### Crystals of three elements: volume per atom, Debye temperature and bulk modulus

This entry records calculated volume per atom, Debye temperature and bulk modulus for 13 crystals of three elements. All values were obtained with PBEsol as implemented in VASP 6.6.1.

```
crystal,structure,volume per atom (Å³),elastic Debye temperature (K),bulk modulus (GPa)
Mg6ZnO7,I4/mmm,9.39,837,165
RbTlH2,P4/mmm,19.55,170,23
LaScAl4,F-43m,20.00,403,78
Ca2ZnAg,Amm2,25.75,223,37
MnBe3Se4,P-43m,18.66,343,72
In4PN3,P-43m,17.69,331,110
CoAuSn4,P4/mmm,21.81,197,89
TiNbAl6,C2/m,15.62,659,122
LaY3S4,Pm-3m,21.46,353,99
CuAg3Br4,P-43m,26.93,112,41
Mn4Se3S,P-43m,23.44,205,37
Ga3AlN4,P-43m,11.14,663,191
Sc3PbC,Pm-3m,18.34,448,105
```

The bulk modulus ranges from 23 GPa for RbTlH2 to 191 GPa for Ga3AlN4. On the whole, the Debye temperature is higher where the bulk modulus is higher, though the tendency is not strict. Comparing In4PN3 with LaScAl4 gives a counterexample. The bulk modulus is higher for In4PN3 (110 GPa against 78 GPa), while the Debye temperature is lower (331 K against 403 K). Averaged over the 3 crystals that contain aluminium, the bulk modulus is 130 GPa. For the others the average is 78 GPa.